# Films that contain titanium: density of states near the Fermi level and work function

I ran PBE calculations in VASP 6.6.1 for 8 films that contain titanium, and the table collects the resulting density of states near the Fermi level and work function. All structures used here come from an earlier relaxation with PBEsol.

| crystal | crystal structure | film | DOS within 0.2 eV of the Fermi level (states/eV per atom) | work function (eV) |
|---|---|---|---|---|
| TiNiSi(100) | Pnma | 12.2 Å | 0.57 | 4.694 |
| Ti3Si2Ge10(001) | – | 11 Å, Si at the surface | 0.41 | 4.649 |
| TiPdSi2(010) | Pmc2_1 | 9.5 Å | 0.55 | 4.635 |
| TiCoSi(010) | Pnma | 3.7 Å | 0.89 | 4.395 |
| TiPtGe2(100) | Pmn2_1 | 7.4 Å | 0.70 | 4.385 |
| TiSiGe(100) | C2/c | 6.4 Å | 0.64 | 4.238 |
| TiMo6(100) | C2/m | 8.9 Å | 0.73 | 4.027 |
| TiGe2(001) | – | 11 Å, Ti at the surface | 0.72 | 4.027 |

TiCoSi(010) has the highest density of states near the Fermi level, at 0.89 states/eV per atom, while Ti3Si2Ge10(001) has the lowest, at 0.41 states/eV per atom. Crystals with a larger work function tend to have a lower density of states near the Fermi level, though this is a tendency rather than a strict rule. TiCoSi(010) and TiSiGe(100) are a case where the trend breaks. Although TiCoSi(010) has the larger work function, at 4.395 eV versus 4.238 eV, its density of states near the Fermi level is higher, at 0.89 states/eV per atom versus 0.64 states/eV per atom.